Calculated elastic constant C33 and refractive index for a set of crystals of space group P-42m

For 12 crystals of space group P-42m, elastic constant C33 and refractive index were calculated with PBEsol in VASP 6.6.1 and are tabulated below.

| crystal | C33 (GPa) | long-wavelength refractive index |
|---|---|---|
| Al2CdTe4 | 43.4 | 2.911 |
| ScGaB2N4 | 470.6 | 2.650 |
| ZnIn2S4 | 57.8 | 2.535 |
| YAl2InN4 | 218.7 | 2.516 |
| YScAl2N4 | 205.2 | 2.498 |
| YAl2GaN4 | 221.6 | 2.458 |
| ScAlGa2N4 | 228.9 | 2.450 |
| Al2GaInN4 | 244.1 | 2.386 |
| AlGa2BN4 | 332.1 | 2.345 |
| AlGaB2N4 | 516.6 | 2.275 |
| Li2HgI4 | 18.0 | 2.129 |
| Na2HgI4 | 3.8 | 1.885 |

Among these crystals, Al2CdTe4 shows the highest refractive index and Na2HgI4 the lowest, with 2.911 and 1.885. No clear trend links the elastic constant C33 to the refractive index for these crystals.